Films with (001) faces that contain sulfur: electron affinity and minimum direct gap

This section collects electron affinity and minimum direct gap for 10 films with (001) faces that contain sulfur. The values are results of HSE06@PBE calculations carried out with GPAW 26.7.0. The geometries were taken from an earlier relaxation with r2SCAN.

| crystal | crystal structure | film | electron affinity (eV) | minimum direct gap (eV) |
|---|---|---|---|---|
| Li2SO4(001) | P2_1/c | 7.9 Å | 0.847 | 7.48 |
| BaMoS4(001) | I4_1/a | 8.1 Å | 3.973 | 2.40 |
| CsGaS2(001) | C2/c | 5.5 Å | 1.678 | 3.91 |
| ZnS(001) | P4_2/mnm | 3.8 Å | 2.930 | 4.46 |
| MgS(001) | rock salt | 10.4 Å | 2.232 | 4.34 |
| PbS(001) | rock salt | 5.9 Å | 2.590 | 2.30 |
| Na3SbS4(001) | I-43m | 7.1 Å | 3.850 | 3.32 |
| Na4ZnCdS4(001) | I222 | 16.3 Å | 2.439 | 3.12 |
| SnS2(001) | Fd-3m | 7.9 Å | 4.679 | 1.93 |
| Pb4TeSe2S(001) | C2/m | 21.3 Å | 4.306 | 1.12 |

Among these crystals, SnS2(001) has the largest electron affinity (4.679 eV), while Li2SO4(001) has the smallest (0.847 eV). There is a general tendency for the electron affinity to be smaller in crystals whose minimum direct gap is larger. Against this trend, ZnS(001) has a larger minimum direct gap than CsGaS2(001) (4.46 eV versus 3.91 eV), and still the electron affinity of ZnS(001) is larger: 2.930 eV against 1.678 eV.